**Crystals of space group C2/m that contain oxygen: maximum zone-centre phonon frequency without LO shift and mean nearest-neighbour distance**

This file covers 13 crystals of space group C2/m that contain oxygen. Their maximum zone-centre phonon frequency without LO shift and mean nearest-neighbour distance are results of calculations with PBE in VASP 6.6.1, not measured values.

| crystal | max. phonon at Γ, no LO shift (cm⁻¹) | mean nearest-neighbour distance (Å) |
|---|---|---|
| Cd2Sn3O8 | 615 | 2.11 |
| BaSnP2O8 | 1129 | 1.69 |
| Sc2Si2O7 | 1118 | 1.72 |
| Bi4PClO4 | 467 | 2.40 |
| MgTiCu2O4 | 685 | 1.89 |
| TaSbO5 | 941 | 1.95 |
| Li2AlGaO4 | 620 | 1.99 |
| ZnSiO3 | 884 | 1.78 |
| Mg3ZnO4 | 539 | 2.13 |
| YAlSi2O7 | 999 | 1.71 |
| CdSnO3 | 626 | 2.08 |
| WSi3O8 | 847 | 1.82 |
| TiC3O8 | 1051 | 1.55 |

As a tendency, the mean nearest-neighbour distance is smaller for crystals whose maximum zone-centre phonon frequency without LO shift is higher. TaSbO5 and WSi3O8 run against the tendency: with a maximum zone-centre phonon frequency without LO shift of 941 cm⁻¹ against 847 cm⁻¹, TaSbO5 has the higher maximum zone-centre phonon frequency without LO shift, whereas its mean nearest-neighbour distance, 1.95 Å against 1.82 Å, is larger. Averaged over the 4 crystals that contain silicon, the maximum zone-centre phonon frequency without LO shift is 962 cm⁻¹, while the remaining crystals average 741 cm⁻¹. BaSnP2O8 shows the highest maximum zone-centre phonon frequency without LO shift in the set, 1129 cm⁻¹, while Bi4PClO4 shows the lowest, 467 cm⁻¹.